## Calculated entropy at 298 K, minimum optical phonon frequency and longitudinal speed of sound of crystals of two elements

The table below collects the entropy at 298 K, minimum optical phonon frequency and longitudinal speed of sound of 16 crystals of two elements, all of which were calculated with PBEsol in VASP.

| crystal | structure | entropy at 298 K (J/(K·mol of atoms)) | min. optical phonon at Γ (cm⁻¹) | longitudinal speed of sound (km/s) |
|---|---|---|---|---|
| MoC | P6_3/mmc | 16.8 | 200.43 | 7.350 |
| Ga2O3 | R-3c | 16.8 | 150.88 | 7.349 |
| CrSi2 | P6_222 | 17.4 | 205.26 | 9.167 |
| Sc2O3 | C2/m | 17.6 | 100.64 | 7.776 |
| WSi2 | I4/mmm | 21.5 | 262.43 | 7.091 |
| MoP | Pnma | 22.7 | 162.85 | 7.230 |
| MoP | NiAs type | 22.8 | 178.51 | 7.723 |
| Na2O | antifluorite | 25.0 | 238.36 | 6.133 |
| TiGa | P4/mmm | 29.4 | 202.27 | 5.949 |
| SrSi2 | P4_332 | 30.6 | 62.00 | 5.504 |
| TaW2 | I4/mmm | 33.0 | 162.60 | 4.950 |
| HgF2 | fluorite | 33.7 | 193.43 | 3.656 |
| GaPd | P2_13 | 35.8 | 99.55 | 4.822 |
| HfAu | P4/nmm | 42.5 | 97.73 | 3.894 |
| LuIn3 | Cu3Au type | 46.3 | 89.53 | 3.305 |
| La2Bi | I4/mmm | 51.1 | 50.34 | 3.362 |

The entropy at 298 K and the longitudinal speed of sound tend to run in opposite directions here: a higher entropy at 298 K usually goes together with a lower longitudinal speed of sound. The comparison between Sc2O3 and Ga2O3 does not fit this picture. The entropy at 298 K of Sc2O3 is 17.6 J/(K·mol of atoms), higher than the 16.8 J/(K·mol of atoms) of Ga2O3, but the longitudinal speed of sound of Sc2O3 is higher, at 7.776 km/s compared with 7.349 km/s.